## Crystals that contain rubidium: density and volume per atom

For 10 crystals that contain rubidium, this entry gives density and volume per atom as obtained from SevenNet-0 calculations in SevenNet. Unlike the other columns, the mean atomic mass requires no calculation beyond the formula.

```
crystal,density (g/cm³),volume per atom (Å³),mean atomic mass (u)
Rb2RuF6 (P-3m1),4.09,17.4,42.89
RbSnI3 (cubic perovskite),3.99,48.7,116.98
RbNaMg2F6 (P4/mmm),3.40,13.2,27.11
RbF (P6_3/mmc),3.12,27.8,52.23
RbSnBr3 (cubic perovskite),3.67,40.2,88.78
CsRbSiI5Br (Imm2),4.20,42.2,106.76
Rb2Se (antifluorite),3.09,44.8,83.30
RbLiTa2O6 (Amm2),6.96,13.1,55.03
RbLaAsCl (R3m),4.05,34.3,83.69
RbNb2O5 (Cmmm),5.45,13.4,43.91
```

Of the crystals listed, RbSnI3 has the largest volume per atom, 48.7 Å³, and RbLiTa2O6 the smallest, 13.1 Å³. The volume per atom and the mean atomic mass mostly rise together in this table. Against the trend, Rb2RuF6 combines a larger volume per atom than RbLiTa2O6 (17.4 Å³ versus 13.1 Å³) with a lower mean atomic mass (42.89 u versus 55.03 u). In the comparison of Rb2Se with RbSnBr3, too, the tendency does not hold. With 44.8 Å³, Rb2Se has the larger volume per atom of the two (RbSnBr3: 40.2 Å³), yet its mean atomic mass of 83.30 u is lower than the 88.78 u found for RbSnBr3.